The table below lists the Debye temperature, c-axis lattice thermal conductivity at 300 K and lattice parameter a of 17 crystals of space group P-4m2. All values were calculated with PET-OMAD-S in UPET 0.3.1.

| crystal | elastic Debye temperature (K) | c-axis lattice thermal conductivity at 300 K (W/(m K)) | a (Å) |
|---|---|---|---|
| HgZnTe2 | 164 | 1.16 | 4.44 |
| Cd2TeS | 177 | 3.63 | 4.35 |
| MgZnTe2 | 198 | 9.12 | 4.40 |
| Mg3HgS4 | 253 | 1.18 | 4.05 |
| In2AsP | 259 | 32.70 | 4.23 |
| GaInAs2 | 261 | 14.57 | 4.15 |
| CuInS2 | 269 | 6.71 | 3.91 |
| CdZnS2 | 276 | 14.01 | 3.93 |
| Al3InSb2As2 | 279 | 15.38 | 4.25 |
| AlGa2InAs4 | 289 | 10.28 | 4.08 |
| Be4Te3Se | 347 | 36.80 | 3.89 |
| AlBAs2 | 440 | 64.78 | 3.65 |
| GaInN2 | 457 | 64.24 | 3.34 |
| Al2Ga3InN6 | 588 | 35.89 | 3.21 |
| ScAlN2 | 618 | 66.32 | 3.26 |
| GaAlN2 | 708 | 101.24 | 3.14 |
| AlBN2 | 1154 | 89.04 | 2.79 |

Of all the crystals listed, GaAlN2 has the highest c-axis lattice thermal conductivity at 300 K, at 101.24 W/(m K). The lowest value belongs to HgZnTe2, at 1.16 W/(m K). The Debye temperature and the c-axis lattice thermal conductivity at 300 K tend to go together in this table: a higher Debye temperature usually comes with a higher c-axis lattice thermal conductivity at 300 K. The trend does not hold for AlGa2InAs4 and In2AsP. The Debye temperature is 289 K for AlGa2InAs4 and 259 K for In2AsP, while the c-axis lattice thermal conductivity at 300 K is 10.28 W/(m K) and 32.70 W/(m K) respectively, so the c-axis lattice thermal conductivity at 300 K of AlGa2InAs4 is lower. If we separate out the 5 crystals that contain nitrogen, their mean c-axis lattice thermal conductivity at 300 K comes to 71.35 W/(m K), against 17.53 W/(m K) for the rest. Calculations of this kind do not tell us whether all of these crystals can actually be made, and some of them exist only on paper.